## Mean nearest-neighbour distance, layer spacing and minimum direct gap of sheets that contain selenium

Calculations with LDA in CP2K gave the mean nearest-neighbour distance, layer spacing and minimum direct gap of 11 sheets that contain selenium. The table below shows the results.

```
crystal                            form  mean nearest-neighbour distance (Å)  layer spacing (Å)  minimum direct gap (eV)
Ga2TeSe                        4 layers                               2.4798               8.02                     0.44
MoSe2              parallel, Se over Mo                               2.5100               6.37                     1.55
Al2TeSe                        3 layers                               2.5307               8.28                     1.64
GaInSe2            parallel, Se over Se                               2.5349               8.84                     1.30
MoTeSe                         3 layers                               2.5837               6.67                     0.71
InSe         parallel, Se over a hollow                               2.6262               8.23                     1.08
SnSe2                          2 layers                               2.6935               5.86                     0.94
YBiSe2S                        2 layers                               2.7540               9.28                     0.63
Bi2TeSeS                       2 layers                               2.9187               9.49                     0.53
Bi2TeSe2                       2 layers                               2.9247               9.50                     0.66
Bi2Sb2Te5Se                    2 layers                               2.9484               9.92                     0.47
```

The table shows a tendency. The larger the layer spacing, the larger the mean nearest-neighbour distance, in most cases. Compare Al2TeSe and SnSe2. The layer spacing is 8.28 Å for Al2TeSe and 5.86 Å for SnSe2. The mean nearest-neighbour distance is 2.5307 Å for Al2TeSe and 2.6935 Å for SnSe2. So Al2TeSe has the larger layer spacing but the smaller mean nearest-neighbour distance. Of the crystals in the table, Bi2Sb2Te5Se has the largest layer spacing, at 9.92 Å. SnSe2 has the smallest, at 5.86 Å. The table holds 4 crystals that contain bismuth. The mean layer spacing is 9.55 Å for these and 7.47 Å for the rest.